SevenNet was used with SevenNet-l3i5 to calculate the mean nearest-neighbour distance and maximum zone-centre phonon frequency without LO shift of 17 crystals of space group C2/m. The table gives the results.

\begin{tabular}{lrr}
\hline
crystal & mean nearest-neighbour distance (Å) & max. phonon at Γ, no LO shift (cm⁻¹) \\
\hline
Nb2As3 & 2.5971 & 297.73 \\
Ta2As3 & 2.5910 & 266.10 \\
KNaCo4Se4 & 2.5258 & 232.36 \\
Co3Cu2 & 2.4701 & 266.02 \\
GaInS3 & 2.4358 & 351.30 \\
ZrHfN2 & 2.2534 & 687.21 \\
AlIn6N7 & 2.2264 & 563.48 \\
Zr3Hf2O10 & 2.2033 & 627.89 \\
HfTi2C3 & 2.1950 & 741.27 \\
GdInO3 & 2.1725 & 608.26 \\
Ta2Nb3N5 & 2.1670 & 538.93 \\
Ta2CrC3 & 2.1439 & 733.59 \\
Ti2TaVC4 & 2.1393 & 733.04 \\
Hf4Cr3N7 & 2.1240 & 536.48 \\
Li5NbO5 & 1.9882 & 696.86 \\
Mg4ZrSiO8 & 1.9216 & 700.38 \\
Ga2Si2O7 & 1.6920 & 1191.50 \\
\hline
\end{tabular}

- Ga2Si2O7 has the highest maximum zone-centre phonon frequency without LO shift in the table, at 1191.50 cm⁻¹. KNaCo4Se4 has the lowest, at 232.36 cm⁻¹.
- The maximum zone-centre phonon frequency without LO shift tends to fall as the mean nearest-neighbour distance rises. It is mostly lower where the mean nearest-neighbour distance is larger.
- ZrHfN2 and Hf4Cr3N7 break the tendency. With 2.2534 Å, the mean nearest-neighbour distance of ZrHfN2 is larger than the 2.1240 Å of Hf4Cr3N7. Its maximum zone-centre phonon frequency without LO shift, 687.21 cm⁻¹, is higher than the 536.48 cm⁻¹ of Hf4Cr3N7.
- The tendency fails for HfTi2C3 and Li5NbO5 too. With 2.1950 Å against 1.9882 Å, HfTi2C3 has the larger mean nearest-neighbour distance. Its maximum zone-centre phonon frequency without LO shift, 741.27 cm⁻¹, is higher than the 696.86 cm⁻¹ found for Li5NbO5.
- 5 crystals in the table contain oxygen. Their mean maximum zone-centre phonon frequency without LO shift is 764.98 cm⁻¹. The others average 495.63 cm⁻¹.